Calculated values of volume per atom and formation energy for 15 crystals that contain erbium follow. Method: PBE, program: VASP.

| crystal | structure | volume per atom (Å³) | formation energy (eV/atom) |
|---|---|---|---|
| Er2Ni21B6 | Fm-3m | 10.4 | -0.35 |
| ErCoSi3 | Cmmm | 16.1 | -0.65 |
| Er2Mn6P3 | I4_1/amd | 14.4 | -0.57 |
| ErNiRuSi2 | I-4m2 | 15.8 | -0.83 |
| DyErMnB2 | Pnma | 17.1 | -0.09 |
| Er2Fe17C3 | R-3m | 12.1 | -0.09 |
| Er2TlNi2 | P4/mbm | 19.7 | -0.45 |
| Er3CrFeS7 | P6_3 | 19.7 | -1.66 |
| ErMn6Ag6 | C2/m | 16.8 | 0.20 |
| PrEr2Co2Ge2 | Pbcm | 19.9 | -0.57 |
| Er6Ni2Sn | Immm | 24.6 | -0.43 |
| ErMn6Al6 | Immm | 14.4 | -0.25 |
| Er5In11Co6 | Cmmm | 20.5 | -0.26 |
| ErTi3Ni4 | P4/mmm | 14.8 | -0.33 |
| ErNi4P2 | P4_2/mnm | 12.8 | -0.84 |

ErMn6Ag6 has the highest formation energy in the table, 0.20 eV/atom, and Er3CrFeS7 the lowest, -1.66 eV/atom. Sorting by volume per atom gives no recognizable pattern in formation energy. The volume per atom barely differs between Er3CrFeS7 (19.7 Å³) and PrEr2Co2Ge2 (19.9 Å³). The formation energy does: -1.66 eV/atom against -0.57 eV/atom. The 4 crystals that contain manganese have a mean formation energy of -0.18 eV/atom, the others one of -0.59 eV/atom.